**Crystals of space group R-3m: minimum direct gaps**

The table listed the minimum direct gaps of 13 crystals of space group R-3m, calculated with PBEsol in FLEUR MaX-R8.1. The column of mean atomic masses was obtained from the formulas, not from the calculations.

```
crystal   minimum direct gap (eV)  mean atomic mass (u)
NaBiTe2                       1.3                 121.8
TlBiS2                        0.2                 119.4
ScTlSe2                       0.9                 101.8
YAgS2                         2.0                  65.2
NaAgCl2                       2.5                  50.4
Y2ScInN4                      1.4                  49.2
Zr4HfO10                      3.7                  46.9
KInO2                         0.9                  46.5
BaSr3F8                       6.8                  46.0
AlCuO2                        2.5                  30.6
NaLiCl2                       5.5                  25.2
CaMgO2                        4.4                  24.1
AlBN2                         3.4                  16.5
```

Of the crystals listed, BaSr3F8 had the largest minimum direct gap, 6.8 eV, and TlBiS2 had the smallest minimum direct gap, 0.2 eV. Crystals with a higher mean atomic mass tended to have a smaller minimum direct gap.

Not every crystal followed this tendency. BaSr3F8, with a mean atomic mass of 46.0 u, had a higher mean atomic mass than AlBN2 (16.5 u), yet its minimum direct gap of 6.8 eV was larger than the 3.4 eV of AlBN2. The mean atomic mass was almost equal for KInO2 (46.5 u) and BaSr3F8 (46.0 u), whereas the minimum direct gap was distinctly different (0.9 eV and 6.8 eV).